Crystals with the bcc structure: computed mean nearest-neighbour distance and density

We calculated mean nearest-neighbour distance and density for 11 crystals with the bcc structure with SCAN in VASP 6.6.1, and the results are collected in the table below.

<table>
<tr><th>crystal</th><th>mean nearest-neighbour distance (Å)</th><th>density (g/cm³)</th></tr>
<tr><td>Ni</td><td>2.3848</td><td>9.334</td></tr>
<tr><td>Al</td><td>2.7896</td><td>2.681</td></tr>
<tr><td>Cs</td><td>5.3526</td><td>1.869</td></tr>
<tr><td>Pt</td><td>2.6898</td><td>21.623</td></tr>
<tr><td>In</td><td>3.2599</td><td>7.149</td></tr>
<tr><td>Co</td><td>2.4211</td><td>8.958</td></tr>
<tr><td>Sn</td><td>3.2576</td><td>7.408</td></tr>
<tr><td>La</td><td>3.6633</td><td>6.095</td></tr>
<tr><td>Mn</td><td>2.3913</td><td>8.666</td></tr>
<tr><td>Ti</td><td>2.8041</td><td>4.683</td></tr>
<tr><td>Na</td><td>3.6533</td><td>1.017</td></tr>
</table>

In most cases a larger mean nearest-neighbour distance goes along with a lower density. In and Al are a case where it does not hold. In has 3.2599 Å for mean nearest-neighbour distance and Al has 2.7896 Å, yet the density of In is higher, at 7.149 g/cm³ against 2.681 g/cm³. The density is highest for Pt, at 21.623 g/cm³, and lowest for Na, at 1.017 g/cm³.